### Formation energy and mean nearest-neighbour distance of crystals that contain zirconium

This page collects the calculated formation energy and mean nearest-neighbour distance of 12 crystals that contain zirconium, obtained with PBEsol in VASP. The mean atomic mass follows from the formula alone and was not calculated.

```
crystal          structure  formation energy (eV/atom)  mean atomic mass (u)  mean nearest-neighbour distance (Å)
ZrIr3           Cu3Au type                       −0.75                   167                               2.7827
YZrPt4               F-43m                       −0.94                   160                               2.8068
Zr3Ta2                P3m1                        0.21                   127                               2.9973
Zr2Zn2CuAg3Se8          C2                       −0.56                    83                               2.4572
ZrAs                   R3m                       −1.18                    83                               2.6801
ZrHf2C2N              C2/m                       −1.38                    81                               2.2842
ZrNbSiC                R3m                       −0.63                    56                               2.3420
ZrNb6N7               R-3m                       −1.32                    53                               2.1938
Zr4Nb2CN5               Pm                       −1.59                    53                               2.2294
ZrSnO4              I4_1/a                       −2.60                    46                               2.0157
ZrHfTi2O8             Imm2                       −3.33                    41                               1.9647
Mg2ZrTiO6             P4mm                       −2.86                    28                               1.9180
```

Where the mean atomic mass is higher, the mean nearest-neighbour distance is usually larger too. ZrIr3 goes against this: its mean atomic mass is higher than that of Zr3Ta2 (167 u against 127 u), yet its mean nearest-neighbour distance is smaller (2.7827 Å against 2.9973 Å). The largest mean nearest-neighbour distance belongs to Zr3Ta2 at 2.9973 Å, the smallest mean nearest-neighbour distance to Mg2ZrTiO6 at 1.9180 Å.